# Table of transverse speed of sound, elastic constant C33 and effective electron mass for crystals that contain strontium

Below are 13 crystals that contain strontium, each with its transverse speed of sound, elastic constant C33 and effective electron mass as calculated with PBE in VASP.

| crystal | transverse speed of sound (km/s) | C33 (GPa) | electron mass (mₑ) |
|---|---|---|---|
| K5Sr2P3 (I4/mmm) | 2.282 | 33 | 0.2 |
| SrAs2O6 (P-31m) | 3.502 | 141 | 0.5 |
| BaSrF4 (R-3m) | 2.422 | 95 | 0.5 |
| BaSrZr2O6 (P4/mmm) | 4.000 | 300 | 0.5 |
| Sr4Sb2O (I4/mmm) | 2.439 | 72 | 0.2 |
| BaSr2Ti3O9 (P-3m1) | 4.489 | 316 | 0.6 |
| SrNbAsO6 (P312) | 3.046 | 107 | 0.7 |
| BaSrSO (R3m) | 2.196 | 99 | 0.5 |
| Sr3Zr2SnO9 (P4/mmm) | 4.028 | 303 | 0.4 |
| BaSr2TiSn2O9 (P-3m1) | 3.854 | 267 | 0.4 |
| SrCa2F6 (I4/mmm) | 3.159 | 142 | 0.6 |
| SrTiO3 (R3m) | 3.398 | 234 | 0.8 |
| BaSrF4 (P4/mmm) | 2.462 | 103 | 0.5 |

The transverse speed of sound ranges from 2.196 km/s for BaSrSO up to 4.489 km/s for BaSr2Ti3O9. Crystals with a higher elastic constant C33 mostly have a higher transverse speed of sound too. Sr4Sb2O and BaSrSO are one counterexample. The elastic constant C33 of BaSrSO (99 GPa) is higher than that of Sr4Sb2O (72 GPa), but the transverse speed of sound of BaSrSO (2.196 km/s) is lower than that of Sr4Sb2O (2.439 km/s). The 3 crystals that contain titanium have a mean transverse speed of sound of 3.914 km/s. The others average 2.954 km/s.

Not all of these crystals are necessarily makeable, and the calculations do not show which are. Some exist only on paper.